Each row of the table is one of 7 crystals of space group P4/mmm, with its entropy at 298 K and Debye temperature as obtained from PET-OMAD-S calculations in UPET.

```
crystal   entropy at 298 K (J/(K·mol of atoms))  elastic Debye temperature (K)
CaPb                                       46.7                         173.06
CsRbF2                                     44.6                         195.08
PtIr                                       36.8                         346.61
SrCa2SbN                                   33.6                         382.63
K2HF                                       30.4                         316.91
ZnAlRh2                                    28.3                         450.25
Ti2CN                                      13.2                         897.35
```

The entropy at 298 K mostly runs against the Debye temperature, so that a higher Debye temperature tends to come with a lower entropy at 298 K. One exception is PtIr compared with K2HF: its Debye temperature is higher, 346.61 K against 316.91 K, but its entropy at 298 K of 36.8 J/(K·mol of atoms) is higher than the 30.4 J/(K·mol of atoms) of K2HF. Of the crystals in the table, CaPb has the highest entropy at 298 K, at 46.7 J/(K·mol of atoms), and Ti2CN has the lowest, at 13.2 J/(K·mol of atoms).